For 14 crystals of three elements, the minimum direct gap and mean nearest-neighbour distance were calculated with PBE+D3(BJ), using GPAW 26.7.0. The results are given in the table below. The mean atomic mass is taken from the formula of each crystal and was not calculated.

```
crystal    structure  mean atomic mass (u)  minimum direct gap (eV)  mean nearest-neighbour distance (Å)
SbOF            Pnma                 52.25                    3.482                                2.005
Bi3As5O12         P1                 59.68                    2.804                                1.855
ZnPbI4          P3m1                130.03                    2.014                                3.048
Al2AsP          P3m1                 39.96                    1.955                                2.390
CdHgBr4        P-4m2                105.44                    1.760                                2.647
Zn2SeS          P3m1                 60.45                    1.539                                2.360
Hf3Se2S4       P-3m1                 91.29                    1.315                                2.584
Sn3Se2S4        P3m1                 71.37                    1.167                                2.619
Mo2TeS3       P2_1/m                 69.28                    1.161                                2.448
GaInS2            Pm                 62.17                    1.020                                2.391
GeSnS4          P3m1                 53.26                    0.879                                2.502
Sn2Se3S           Cm                 84.40                    0.840                                2.662
AuBiBr4         Cmmm                120.93                    0.566                                2.816
CdHgS2        Pmn2_1                 94.28                    0.350                                2.540
```

In most cases, a higher mean atomic mass goes together with a larger mean nearest-neighbour distance. Comparing Bi3As5O12 with Al2AsP shows an exception. The mean atomic mass of Bi3As5O12 is higher (59.68 u against 39.96 u), while its mean nearest-neighbour distance is smaller (1.855 Å against 2.390 Å). The mean atomic mass of SbOF (52.25 u) is close to that of GeSnS4 (53.26 u), but the mean nearest-neighbour distance is clearly different, at 2.005 Å against 2.502 Å.